### Formation energy and volume per atom computed for a set of crystals that contain carbon

Computed values of the formation energy and volume per atom are given for 13 crystals that contain carbon. We used PET-OMAD-S within UPET.

| crystal | structure | formation energy (eV/atom) | volume per atom (Å³) |
|---|---|---|---|
| HfTiCN | Cm | −1.481 | 10.752 |
| NbV3C4 | Pm-3m | −0.490 | 9.400 |
| Ge7C | Pmn2_1 | 0.298 | 19.716 |
| Ge7C | C2/m | 0.244 | 19.698 |
| MoC | zinc blende | 0.463 | 12.530 |
| TaNbCN | I-4m2 | −0.915 | 10.724 |
| TaMoCN | Cm | −0.752 | 10.443 |
| Ta4C3N | Pm-3m | −0.800 | 10.822 |
| Sb4C3 | R-3m | 1.170 | 18.466 |
| Si4GeSn2PbC4 | Cm | 0.408 | 16.931 |
| Si3Ge2C3 | Fmm2 | 0.276 | 13.157 |
| Al2CS | P3m1 | −0.447 | 15.351 |
| Ta2C | R-3m | −0.560 | 13.761 |

- Crystals with a higher formation energy tend to have a larger volume per atom. The trend is not strict.
- The trend does not hold for MoC and Ge7C (C2/m). MoC has a formation energy of 0.463 eV/atom, which is higher than the 0.244 eV/atom of Ge7C (C2/m). Its volume per atom of 12.530 Å³ is still smaller than the 19.698 Å³ of Ge7C (C2/m).
- NbV3C4 and HfTiCN form one more exception. The higher formation energy belongs to NbV3C4 (−0.490 eV/atom, compared with −1.481 eV/atom for HfTiCN). The volume per atom of NbV3C4, at 9.400 Å³, is smaller than the 10.752 Å³ found for HfTiCN.
- The 4 crystals that contain germanium have a mean volume per atom of 17.376 Å³. The remaining crystals average 12.472 Å³.